# Computed values of density and volume per atom for crystals of space group P3m1

The table lists the density and volume per atom of 13 crystals of space group P3m1, as calculated with rev-vdW-DF2 in VASP.

```
crystal     density (g/cm³)  volume per atom (Å³)
HgPbTe2               7.155                38.468
Ga3In5Te8             5.480                34.165
Sc2MnGeTe5            5.700                27.692
GeBiSb3S7             5.044                23.904
TaNbTe2SeS            7.423                23.865
ScGaGe2Se5            5.307                22.767
TaSn3SeS7             5.146                22.600
NbSn3SeS7             4.610                22.584
VSn3SeS7              4.438                22.151
Li2SnPbS5             4.475                20.617
TiPt2Se3S3            7.126                19.966
W4Se5S3               8.665                19.586
PtSiSnC               8.942                16.429
```

Of all crystals listed, HgPbTe2 has the largest volume per atom (38.468 Å³), while PtSiSnC has the smallest (16.429 Å³). Within this table, the volume per atom and the density appear to be unrelated. For any crystal, the density follows from the mean atomic mass and the volume per atom: the former divided by the latter, in u per Å³, and multiplied by 1.6605 to obtain g/cm³. Although the volume per atom of GeBiSb3S7 (23.904 Å³) is close to that of TaNbTe2SeS (23.865 Å³), their density differs clearly: 5.044 g/cm³ against 7.423 g/cm³.